The table collects PBEsol results from VASP 6.6.1 for the formation energy, effective electron mass and effective hole mass of 11 crystals that contain phosphorus.

| crystal | structure | formation energy (eV/atom) | electron mass (mₑ) | hole mass (mₑ) |
|---|---|---|---|---|
| Ga2InAs2P | I-4m2 | -0.2671 | 0.03 | 0.07 |
| CaIn2P2 | P6_3/mmc | -0.6080 | 0.25 | 0.13 |
| Au4PF | P-43m | 0.0491 | 0.14 | 0.22 |
| Al8As7P | P3m1 | -0.4460 | 0.30 | 0.30 |
| B4P3N | P6_3mc | -0.3925 | 0.39 | 0.33 |
| NaLaMg4P4 | P2/m | -0.8495 | 0.42 | 0.36 |
| B3PC6N2 | P1 | -0.0021 | 0.41 | 0.37 |
| Al4AsP3 | P6_3mc | -0.5334 | 0.31 | 0.39 |
| Ag3PO3 | R3c | -0.8614 | 0.51 | 0.60 |
| BPS2O2 | C2 | -1.2263 | 0.60 | 0.89 |
| Zn3P2O8 | P2_1/c | -2.0033 | 0.43 | 2.04 |

The formation energy and the effective electron mass run in opposite directions, with a higher formation energy generally going with a smaller effective electron mass. B3PC6N2 departs from this trend: its formation energy is higher than that of CaIn2P2 (-0.0021 eV/atom against -0.6080 eV/atom), yet its effective electron mass is larger (0.41 mₑ against 0.25 mₑ).